Calculations with MACE-MPA-0, run in MACE, provide the Poisson's ratio, formation energy and volume per atom of the 9 crystals of space group I4/mmm below. The formula of each crystal fixes its mean atomic mass, so this column is not a calculated result.

```
crystal,Poisson's ratio,formation energy (eV/atom),mean atomic mass (u),volume per atom (Å³)
Nb8Sn,0.40,-0.0481,96,18.7
BaMg4,0.36,0.0121,47,32.1
CoPd8,0.34,0.0062,101,15.0
Fe4Pt,0.34,-0.0638,84,12.8
Ti2Nb2CN3,0.27,-1.2164,42,10.3
Ti2Nb2C3N,0.24,-0.9357,41,10.6
Al3Fe2,0.23,-0.3328,39,12.2
CrSi2,0.22,-0.3217,36,11.8
MoSi2,0.21,-0.5068,51,13.6
```

The Poisson's ratio and the formation energy mostly rise together: a higher Poisson's ratio usually comes with a higher formation energy. Against the trend, the formation energy of Ti2Nb2CN3 is lower than that of CrSi2, -1.2164 eV/atom against -0.3217 eV/atom, although its Poisson's ratio is higher, 0.27 against 0.22. At 0.40, the Poisson's ratio of Nb8Sn is the highest in the table. The lowest Poisson's ratio belongs to MoSi2, with 0.21.